# Crystals that contain arsenic: minimum direct gap, volume per atom and density

We start from a table of 10 crystals that contain arsenic. The columns give the minimum direct gap, volume per atom and density, which were obtained from r2SCAN calculations run in VASP 6.6.1. One column is different: the mean atomic mass is simply taken from the formula of each crystal.

| crystal | structure | mean atomic mass (u) | minimum direct gap (eV) | volume per atom (Å³) | density (g/cm³) |
|---|---|---|---|---|---|
| K3AsS4 | I-42m | 40 | 2.653 | 35.4 | 1.88 |
| In4SbAsP2 | I-42m | 90 | 0.322 | 28.6 | 5.21 |
| YGaAs2 | P-4m2 | 77 | 0.766 | 28.2 | 4.54 |
| AlIn3As2P2 | C2 | 73 | 1.160 | 25.5 | 4.74 |
| AlGa3In2As6 | P3m1 | 76 | 0.262 | 24.7 | 5.14 |
| AlIn2AsP2 | Imm2 | 66 | 1.515 | 24.6 | 4.42 |
| Al5Ga3As8 | P1 | 59 | 1.774 | 22.8 | 4.29 |
| Al4GaAsP4 | Cm | 38 | 2.202 | 20.9 | 2.99 |
| Al6As3P2N | P3m1 | 39 | 0.629 | 19.8 | 3.23 |
| Li7VAs4 | C2/c | 33 | 1.279 | 17.8 | 3.11 |

As a rule, mean atomic mass and volume per atom move together in this table. A higher mean atomic mass tends to come with a larger volume per atom, though not in every case. Compare AlGa3In2As6 and K3AsS4. AlGa3In2As6 has the higher mean atomic mass, 76 u against 40 u. But its volume per atom, 24.7 Å³, is smaller than the 35.4 Å³ of K3AsS4. Reading down the volume per atom column, K3AsS4 has the largest value at 35.4 Å³, and Li7VAs4 has the smallest at 17.8 Å³.